Using the unnamed code with PBE+D3(BJ), we calculated the band gaps of 12 crystals that contain nitrogen. The table summarizes the values. No calculation was needed for the mean atomic mass, since it follows from the formula.

```
crystal	mean atomic mass (u)	band gap (eV)
H7C2SN (Cc)	7.0	3.73
Ca2ZnN2 (I4/mmm)	34.7	0.69
ZrN2 (CdI2 type)	39.7	0.00
AlN (wurtzite)	20.5	4.15
H3C2N (Cmc2_1)	6.8	6.43
BN (Imm2)	12.4	3.55
VN2 (I4/mcm)	26.3	0.00
BH12C4N (P-1)	4.7	5.43
PN (Pmmm)	22.5	0.00
PN (P4/mmm)	22.5	0.00
Hf3N4 (I-43d)	84.5	1.07
TaN (rock salt)	97.5	0.00
```

- In most cases, a higher mean atomic mass goes together with a smaller band gap.
- Comparing Hf3N4 with PN (Pmmm) shows an exception. The mean atomic mass of Hf3N4 is higher (84.5 u against 22.5 u), while its band gap is larger (1.07 eV against 0.00 eV).
- Ca2ZnN2 and PN (P4/mmm) likewise go against the tendency. With a mean atomic mass of 34.7 u, Ca2ZnN2 is above PN (P4/mmm) at 22.5 u. Even so, the band gap of Ca2ZnN2 is larger: 0.69 eV against 0.00 eV.
- The 3 crystals that contain carbon have a mean band gap of 5.20 eV. For the others, the mean is 1.05 eV.